The density of states near the Fermi level, change in volume per atom and distance to the site's neighbours of point defects in crystals that contain tin

The density of states near the Fermi level, change in volume per atom and distance to the site's neighbours of 14 point defects in crystals that contain tin were computed with PBEsol. Quantum ESPRESSO was used for all runs, and the table shows the results.

| crystal | crystal structure | defect | DOS within 0.4 eV of the Fermi level (states/eV per atom) | change in volume (%) | mean distance to neighbours (Å) |
|---|---|---|---|---|---|
| TiSnSe | P3m1 | 25% In | 0.61 | -0.34 | 3.191 |
| LaSn3 | Cu3Au type | As-doped, cell of 32 atoms | 0.56 | -0.87 | 3.304 |
| Pt2SnPb7 | Cm | 14.3% Sb | 0.50 | -1.08 | 3.412 |
| BaSn5 | P6/mmm | 3.33% Ge | 0.45 | -0.81 | 2.931 |
| SnP | rock salt | Ge-doped, cell of 32 atoms | 0.33 | 0.43 | 2.790 |
| AuSn | NiAs type | 25% Al | 0.32 | -5.14 | 2.766 |
| SiSn | R-3m | 25% Al | 0.26 | -5.49 | 2.591 |
| SiGeSn2 | R3m | 14.3% Sb | 0.25 | 2.32 | 2.775 |
| Cu3Ag3Sn2 | Pm | 16.7% Cd | 0.25 | 2.22 | 2.948 |
| Ge3Sn2 | Cm | 25% In | 0.18 | -0.91 | 2.777 |
| Ge5Sn3 | Pmc2_1 | 5% As | 0.14 | 0.49 | 2.606 |
| Sn | diamond | As-doped, cell of 32 atoms | 0.14 | -0.59 | 2.736 |
| Si5Sn | P-3m1 | 2.5% P | 0.13 | -0.26 | 2.379 |
| Si3Ge2Sn2C3 | P3m1 | B-doped, cell of 30 atoms | 0.07 | 0.54 | 1.940 |

Of all crystals in the table, TiSnSe with 25% In has the highest density of states near the Fermi level and B-doped Si3Ge2Sn2C3 the lowest. As a tendency, the density of states near the Fermi level is higher in crystals whose distance to the site's neighbours is larger. Ge3Sn2 with 25% In and SiSn with 25% Al break the tendency. With 2.777 Å, Ge3Sn2 with 25% In has a larger distance to the site's neighbours than SiSn with 25% Al, which has 2.591 Å. Yet the density of states near the Fermi level of Ge3Sn2 with 25% In, 0.18 states/eV per atom, is lower than that of SiSn with 25% Al, 0.26 states/eV per atom.